### Single layers: density of states near the Fermi level and work function

For 7 single layers, LDA calculations in GPAW 26.7.0 yield the density of states near the Fermi level and work function shown in the table. The structures are relaxed with PBE first and then used as they are.

| crystal | DOS within 0.2 eV of the Fermi level (states/eV per atom) | work function (eV) |
|---|---|---|
| ReMoSe4 | 0.48 | 4.58 |
| ReMoTe4 | 0.37 | 4.69 |
| ReMoS4 | 0.56 | 4.75 |
| NiSe | 1.26 | 4.84 |
| SnTeSe | 0.28 | 5.30 |
| V3GeSe8 | 0.67 | 5.68 |
| TaBiSe2S2 | 0.24 | 5.85 |

TaBiSe2S2 tops the table in work function with 5.85 eV. ReMoSe4 sits at the bottom with 4.58 eV. We see no clear trend linking the density of states near the Fermi level to the work function in these data. Averaged over the 3 crystals that contain rhenium, the work function is 4.67 eV. The other crystals average 5.42 eV.